Films that contain titanium, calculated mean nearest-neighbour distance and surface energy

For 7 films that contain titanium, mean nearest-neighbour distance and surface energy were calculated with revPBE, using SIESTA.

| crystal | crystal structure | film | mean nearest-neighbour distance (Å) | surface energy (J/m²) |
|---|---|---|---|---|
| TiN(110) | rock salt | 10.4 Å | 2.07 | 2.6 |
| Ti2N(001) | rutile | 6.0 Å | 1.99 | 2.6 |
| TiMo(010) | Cmmm | 11.6 Å | 2.70 | 2.2 |
| TiVSi4(010) | Amm2 | 5.2 Å | 2.49 | 1.8 |
| TiZn2Ni2Au(110) | P4mm | 6.3 Å | 2.53 | 1.6 |
| TiSi(010) | Cmmm | 8.3 Å | 2.65 | 1.1 |
| TiO2(110) | C2/m | 10.7 Å | 1.84 | 0.5 |

The largest mean nearest-neighbour distance belongs to TiMo(010) (2.70 Å), the smallest to TiO2(110) (1.84 Å). Here the surface energy says little about the mean nearest-neighbour distance.